Computed net spin moment per atom and Fermi velocity, crystals that contain cobalt

For 7 crystals that contain cobalt, the net spin moment per atom and Fermi velocity below were calculated with PBEsol in VASP. The structures had been relaxed beforehand with a different method, PBE.

| crystal | net moment per atom (μB) | mean Fermi velocity (×10⁵ m/s) |
|---|---|---|
| ScTaMnCo (P4mm) | 0.00 | 2.54 |
| FeCoB2 (Amm2) | 0.20 | 2.04 |
| CoRu (C2/m) | 0.48 | 3.07 |
| MnAlCoSn (F-43m) | 1.07 | 2.85 |
| MnAlCoCu (P4mm) | 1.13 | 4.37 |
| Co3Pd (C2/m) | 1.38 | 2.91 |
| Fe2Co (Fmmm) | 2.28 | 3.79 |

At 2.28 μB, the net spin moment per atom of Fe2Co is the largest. At 0.00 μB, that of ScTaMnCo is the smallest. As a tendency, the net spin moment per atom is larger where the Fermi velocity is higher. An exception: ScTaMnCo has a higher Fermi velocity than FeCoB2 (2.54 ×10⁵ m/s against 2.04 ×10⁵ m/s), and still its net spin moment per atom of 0.00 μB is smaller than that of FeCoB2, 0.20 μB.